The 6 films with (10-11) faces in the following table were each treated with LDA in VASP 6.6.1, and the table shows the calculated work function and density of states near the Fermi level.

| crystal | crystal structure | film | work function (eV) | DOS within 0.2 eV of the Fermi level (states/eV per atom) |
|---|---|---|---|---|
| Mo2N(10-11) | R-3m | 7.3 Å | 4.27 | 0.636 |
| RhPb(10-11) | P6/mmm | 7.6 Å | 4.44 | 0.739 |
| AlNi(10-11) | P6/mmm | 10.5 Å | 4.49 | 0.528 |
| Cu4Au(10-11) | R-3m | 9.2 Å | 5.10 | 0.297 |
| Co2PdSi6(10-11) | P-3m1 | 9.3 Å | 5.25 | 0.409 |
| CuPt(10-11) | R-3m | 9.2 Å | 5.58 | 0.751 |

CuPt(10-11) has the largest work function in the table, at 5.58 eV, whereas the smallest work function belongs to Mo2N(10-11), at 4.27 eV. For this set of crystals, the work function neither rises nor falls consistently with the density of states near the Fermi level. Compare RhPb(10-11) and CuPt(10-11). Their densities of states near the Fermi level are close, 0.739 states/eV per atom and 0.751 states/eV per atom, yet their work functions are not: 4.44 eV for RhPb(10-11) against 5.58 eV for CuPt(10-11).